Crystals that contain aluminium compared by formation energy and density

For 17 crystals that contain aluminium, the formation energy and density were computed at the PBE+D3(BJ) level with Quantum ESPRESSO. The table gives the results.

| crystal | structure | formation energy (eV/atom) | density (g/cm³) |
|---|---|---|---|
| CaAl2Ge2 | P-3m1 | -0.41 | 3.777 |
| AlInTeSe | Pm | -0.41 | 4.901 |
| Al2SbAs | R3m | -0.21 | 4.033 |
| AlB5N6 | R32 | -1.09 | 2.395 |
| AlB5As6 | P-6m2 | 0.67 | 3.839 |
| Al3Ge | P6_3/mmc | 0.10 | 3.861 |
| AlTlTeSe | R3m | -0.24 | 6.148 |
| AlAuBr4 | Cmmm | -0.76 | 5.475 |
| Al2B2SbN3 | R3m | -0.49 | 4.497 |
| Al2CO | Ima2 | -1.17 | 2.994 |
| AlIn2As2P | I-4m2 | -0.25 | 4.752 |
| AlB5As6 | P-62m | 0.49 | 3.936 |
| AlB5Sb6 | P-62m | 0.88 | 4.911 |
| AlGaIn2N4 | Pmm2 | -0.17 | 6.140 |
| AlCuBr4 | Cmmm | -0.90 | 4.631 |
| Al2TeSe2 | R-3m | -0.62 | 4.951 |
| AlB5P6 | P-6m2 | 0.35 | 2.188 |

The density spans from 2.188 g/cm³ for AlB5P6 to 6.148 g/cm³ for AlTlTeSe. Knowing the density of a crystal here says little about its formation energy. AlB5Sb6 and Al2TeSe2 have nearly the same density, 4.911 g/cm³ and 4.951 g/cm³, but clearly different formation energies, 0.88 eV/atom and -0.62 eV/atom.